For this exercise we computed the effective electron mass, mean nearest-neighbour distance and effective hole mass of 9 crystals of space group I-4m2 that contain tellurium with r2SCAN, using the unnamed plane-wave code, and collected the results in the following table. Keep in mind that the mean atomic mass needs no calculation at all: the formula alone determines it.

| crystal | electron mass (mₑ) | mean nearest-neighbour distance (Å) | mean atomic mass (u) | hole mass (mₑ) |
|---|---|---|---|---|
| Be4CdTe5 | 0.382 | 2.50 | 79 | 0.343 |
| Mg5Te4S | 0.268 | 2.71 | 66 | 0.535 |
| Al2CuAsTe2 | 0.247 | 2.52 | 75 | 0.313 |
| Zn5TeS4 | 0.180 | 2.38 | 58 | 0.477 |
| Mg2Zn2CdTe5 | 0.151 | 2.72 | 93 | 0.354 |
| Zn2Cd3TeS4 | 0.145 | 2.47 | 72 | 0.517 |
| MgZn4Te5 | 0.130 | 2.67 | 92 | 0.277 |
| ZnCd4Te4Se | 0.094 | 2.74 | 110 | 0.221 |
| MgZn2Hg2Te5 | 0.077 | 2.73 | 119 | 0.191 |

As for the mean nearest-neighbour distance, the two ends of the range are marked by ZnCd4Te4Se with 2.74 Å and by Zn5TeS4 with 2.38 Å. As a rule, though not without exceptions, the crystals whose mean nearest-neighbour distance is larger are also those whose mean atomic mass is higher. Contrary to this tendency, Mg5Te4S has a larger mean nearest-neighbour distance than Be4CdTe5 (2.71 Å against 2.50 Å), while its mean atomic mass is lower (66 u against 79 u).